# Table of minimum direct gap and interlayer binding energy for sheets that contain selenium

The table lists the calculated minimum direct gap and interlayer binding energy of 6 sheets that contain selenium, obtained with r2SCAN+rVV10 in VASP 6.6.1.

| crystal | form | minimum direct gap (eV) | binding energy of the two layers (J/m²) |
|---|---|---|---|
| BiSbTe2Se | parallel, Te over Te | 0.96 | 0.17 |
| PtSe2 | parallel, Se over Se | 1.37 | 0.18 |
| InSe | parallel, Se over Se | 1.71 | 0.13 |
| PtSeS | parallel, Se over S | 1.24 | 0.18 |
| ZrSeS | turned 180°, S over Se | 1.48 | 0.17 |
| Ge2BiSbSe5 | turned 180°, Se over a deeper Se | 0.57 | 0.30 |

Of all entries, InSe has the largest minimum direct gap and Ge2BiSbSe5 the smallest minimum direct gap, with 1.71 eV and 0.57 eV. The crystals with a larger minimum direct gap mostly have a lower interlayer binding energy. Against this tendency, PtSe2 has a larger minimum direct gap than BiSbTe2Se (1.37 eV and 0.96 eV) and still a higher interlayer binding energy (0.18 J/m² and 0.17 J/m²).